### Results for band gap, ionisation energy and electron affinity of films that contain arsenic

The band gap, ionisation energy and electron affinity of 11 films that contain arsenic have been calculated with AM05, using SIESTA. The results are collected in the following table. Relaxation of the crystal structures was carried out earlier with PBE.

```
crystal            crystal structure    film  band gap (eV)  ionisation energy (eV)  electron affinity (eV)
Ga3SbAs2(010)                   Imm2  18.8 Å          0.427                    4.49                   4.061
LiBeAs(100)                   P4/nmm   5.6 Å          0.485                    4.24                   3.754
Al2BiAs(11-20)                  P3m1   8.6 Å          1.074                    4.52                   3.445
Al3AsP2(11-20)                  P3m1   3.9 Å          2.172                    5.71                   3.536
Ga3AlAs4(010)                     Cm  10.2 Å          0.891                    4.91                   4.018
Ga3B2SbAs4(11-20)                R3m   3.9 Å          1.354                    5.13                   3.774
Al2GaAs2P(010)                  Imm2  18.0 Å          1.022                    5.13                   4.108
GaInAsP(010)                  Pmc2_1   7.2 Å          1.167                    4.82                   3.652
Ga5SbAs4(11-20)                  R3m   4.1 Å          1.506                    5.03                   3.526
In5AsP4(11-20)                   R3m   6.4 Å          0.700                    5.02                   4.317
Al4SbAs2P(11-20)                 R3m  10.2 Å          0.473                    4.82                   4.343
```

The band gap ranges from 0.427 eV for Ga3SbAs2(010) to 2.172 eV for Al3AsP2(11-20). Where the band gap is larger, the ionisation energy is mostly higher too.

Against the trend, a larger band gap is found for Al2BiAs(11-20) than for In5AsP4(11-20) (1.074 eV and 0.700 eV), whereas the ionisation energy of Al2BiAs(11-20) is lower: 4.52 eV, compared with 5.02 eV. GaInAsP(010) and Al2GaAs2P(010) also depart from the tendency. Although a larger band gap is obtained for GaInAsP(010) (1.167 eV, compared with 1.022 eV for Al2GaAs2P(010)), its ionisation energy of 4.82 eV is lower than the 5.13 eV found for Al2GaAs2P(010).